**Computed density of states near the Fermi level, elastic constant C13 and elastic constant C11 of crystals that contain gold**

For 6 crystals that contain gold, the table gives the density of states near the Fermi level, elastic constant C13 and elastic constant C11 as calculated with PBEsol. The calculations were run in VASP 6.6.1.

```
crystal	structure	DOS within 0.2 eV of the Fermi level (states/eV per atom)	C13 (GPa)	C11 (GPa)
FeAuPt2	P4/mmm	0.973	197	292
MnZn2Au	P4/mmm	0.451	119	214
HfAu2	I4/mmm	0.478	137	192
CdAg2Au	P-3m1	0.280	87	156
BeAuSb	P6_3mc	0.133	42	128
CdAu3Pb	P3m1	0.292	68	113
```

Of all the crystals here, FeAuPt2 has the highest density of states near the Fermi level (0.973 states/eV per atom), while BeAuSb has the lowest (0.133 states/eV per atom). Looking down the columns, the crystals with the higher elastic constant C13 usually also have the higher density of states near the Fermi level. This does not hold for CdAg2Au and CdAu3Pb. Although CdAg2Au has a higher elastic constant C13, 87 GPa against 68 GPa, its density of states near the Fermi level of 0.280 states/eV per atom is lower than the 0.292 states/eV per atom of CdAu3Pb.